The table below lists the volume per atom and lattice parameter c of 7 crystals of space group P2_1/m that contain sulfur, all calculated with PBEsol in SIESTA.

\begin{tabular}{lrr}
\hline
crystal & volume per atom (Å³) & c (Å) \\
\hline
Ba2GeSe2S2 & 28.47 & 9.081 \\
ZrHfS4 & 19.35 & 10.059 \\
MoGeS3 & 18.15 & 8.824 \\
HfMoS3 & 17.35 & 8.837 \\
MnMoS3 & 16.37 & 8.697 \\
TiMoS3 & 16.19 & 8.633 \\
PbSO3 & 14.54 & 6.302 \\
\hline
\end{tabular}

Ba2GeSe2S2 has the largest volume per atom in the table, at 28.47 Å³, and PbSO3 has the smallest volume per atom, at 14.54 Å³. Crystals with a larger lattice parameter c mostly show a larger volume per atom too, although not every pair need follow this. Compare ZrHfS4 and Ba2GeSe2S2. ZrHfS4 has the larger lattice parameter c, 10.059 Å against 9.081 Å, yet the volume per atom of ZrHfS4, at 19.35 Å³, is smaller than the 28.47 Å³ of Ba2GeSe2S2.